The following table contains calculated values: the lattice parameter a, density and formation energy of 11 crystals of space group Pm that contain molybdenum, obtained with PBE in SIESTA.

| crystal | a (Å) | density (g/cm³) | formation energy (eV/atom) |
|---|---|---|---|
| Ta3W4Mo | 5.1436 | 16.6 | 0.093 |
| TaW4Mo3 | 5.0797 | 15.1 | 0.075 |
| Mn3PtIrMo3 | 5.4282 | 12.6 | −0.054 |
| Ni3MoSi2Ge2 | 5.6492 | 7.1 | −0.215 |
| Ta3MoSi4 | 4.9175 | 10.2 | −0.369 |
| Nb3MoSi4 | 4.9573 | 6.6 | −0.483 |
| Hf3MoSi4 | 5.1474 | 9.3 | −0.641 |
| Ta2WMoP4 | 5.8390 | 10.3 | −0.656 |
| Zr3MoSi4 | 5.2268 | 5.9 | −0.734 |
| Ta2NbMoP4 | 5.9548 | 8.8 | −0.794 |
| Nb2Mo2SeS5 | 6.3307 | 5.8 | −0.941 |

- The highest formation energy is found for Ta3W4Mo and the lowest for Nb2Mo2SeS5.
- In general, a higher formation energy goes together with a higher density.
- An exception is Ni3MoSi2Ge2. Its formation energy of −0.215 eV/atom exceeds the −0.656 eV/atom of Ta2WMoP4, but its density, 7.1 g/cm³, is lower than that of Ta2WMoP4, 10.3 g/cm³.
- Likewise, Nb3MoSi4 has a higher formation energy than Ta2NbMoP4, −0.483 eV/atom as opposed to −0.794 eV/atom, but its density of 6.6 g/cm³ is lower than that of Ta2NbMoP4, which is 8.8 g/cm³.
- Averaged over the 3 crystals that contain niobium, the formation energy is −0.739 eV/atom. For the remaining crystals the mean is −0.313 eV/atom.